We report the densities of states near the Fermi level of 12 crystals that contain tin, calculated at the RPBE level with GPAW. Prior to these calculations, all structures were relaxed using PBEsol. The column for mean atomic mass is taken from the formula and is not a result of the calculations.

| crystal | DOS within 0.2 eV of the Fermi level (states/eV per atom) | mean atomic mass (u) |
|---|---|---|
| SiSn (Pmma) | 0.12 | 73.4 |
| Zn2SnTeSe2 (P-3m1) | 0.14 | 89.2 |
| MgSnH3 (Cmcm) | 0.16 | 29.2 |
| MnCu2SnTe4 (I-42m) | 0.26 | 101.4 |
| CuAuSn2 (P-3m1) | 0.32 | 124.5 |
| NiAg5Sn2 (Pmm2) | 0.34 | 104.4 |
| ZnCo2Sn (P4/mmm) | 0.58 | 75.5 |
| Mn3Fe3Sn2 (P4mm) | 0.64 | 71.2 |
| NiSnS2 (P-3m1) | 0.65 | 60.4 |
| BaPtSn (P-6m2) | 0.82 | 150.4 |
| Re6GeSnC2 (P4/mmm) | 0.96 | 133.3 |
| Mn3Co3Sn2 (P-4m2) | 1.05 | 72.4 |

The data provide no clear evidence of a correlation between the mean atomic mass and the density of states near the Fermi level.